Calculations with LDA in the unnamed plane-wave code provide the distance to the site's neighbours, change in volume per atom and density of states near the Fermi level of 7 point defects in crystals that contain copper, which are given in the table below.

| crystal | crystal structure | defect | mean distance to neighbours (Å) | change in volume (%) | DOS within 0.4 eV of the Fermi level (states/eV per atom) |
|---|---|---|---|---|---|
| AlCu | C2/m | Ag-doped, cell of 30 atoms | 2.621 | 1.770 | 0.18 |
| Cu3Ag3Sn2 | Pmm2 | 8.33% Cd, −0.75% biaxial strain in the (100) plane | 2.835 | 0.183 | 0.26 |
| Al4CuPt | R-3m | Cd-doped, cell of 24 atoms | 2.603 | 1.576 | 0.34 |
| Al2Cu | I4/mcm | 12.5% Ti | 2.595 | 3.018 | 0.39 |
| Cu2AgSn | P2_1/m | 25% Fe | 2.695 | -0.856 | 0.57 |
| NiCu2Au | P2/m | 12.5% Li | 2.528 | -1.621 | 0.59 |
| CoNiCu2 | P4mm | Au-doped, −3.6% biaxial strain in the (001) plane, cell of 36 atoms | 2.516 | 1.284 | 0.83 |

As the distance to the site's neighbours increases, the density of states near the Fermi level mostly decreases. Compare Cu2AgSn with 25% Fe with Cd-doped Al4CuPt. The distance to the site's neighbours is larger for Cu2AgSn with 25% Fe (2.695 Å, against 2.603 Å), while the density of states near the Fermi level of Cu2AgSn with 25% Fe is higher (0.57 states/eV per atom, against 0.34 states/eV per atom).